# Longitudinal speed of sound, bulk modulus and elastic constant C44 of crystals of space group P-3m1 that contain molybdenum

The table below lists the longitudinal speed of sound, bulk modulus and elastic constant C44 of 15 crystals of space group P-3m1 that contain molybdenum, calculated with PET-MAD-S 1.6 in UPET 0.3.1.

```
crystal      longitudinal speed of sound (km/s)  bulk modulus (GPa)  C44 (GPa)
Re2MoO9                                   7.837                 234     189.03
Ti3Al2Mo3C4                               7.154                 162     133.38
Ti3Mo3C2N4                                8.570                 280     181.86
TaMo2                                     4.788                 177      87.48
HfW2MoN4                                  6.373                 312     252.87
WMo2N3                                    6.852                 308     238.48
HfMoN2                                    6.405                 265     202.61
NbMo2                                     5.257                 164      83.71
Zr2MoN3                                   6.754                 237     164.01
Hf2MoN3                                   5.504                 244     173.52
Ti2MoN3                                   8.195                 270     189.79
Nb2Mo                                     4.556                 136      47.81
Nb3Mo3C2N4                                7.672                 279     217.76
TiMoN2                                    8.518                 282     233.24
Zr3Mo3C2N4                                7.481                 253     127.67
```

The highest bulk modulus in the table belongs to HfW2MoN4 (312 GPa), whereas the lowest bulk modulus is found for Nb2Mo (136 GPa). As a rule, though not without exceptions, a higher bulk modulus is accompanied by a higher elastic constant C44. A counterexample is provided by Ti3Mo3C2N4 and HfMoN2. The former has the higher bulk modulus, 280 GPa as opposed to 265 GPa, but the lower elastic constant C44, 181.86 GPa as opposed to 202.61 GPa. Zr3Mo3C2N4 and Re2MoO9 also depart from the tendency. The bulk modulus of Zr3Mo3C2N4 is higher (253 GPa compared with 234 GPa), but its elastic constant C44 is lower, at 127.67 GPa against 189.03 GPa for Re2MoO9. The 10 crystals that contain nitrogen have a mean bulk modulus of 273 GPa, compared with 175 GPa for the remaining ones.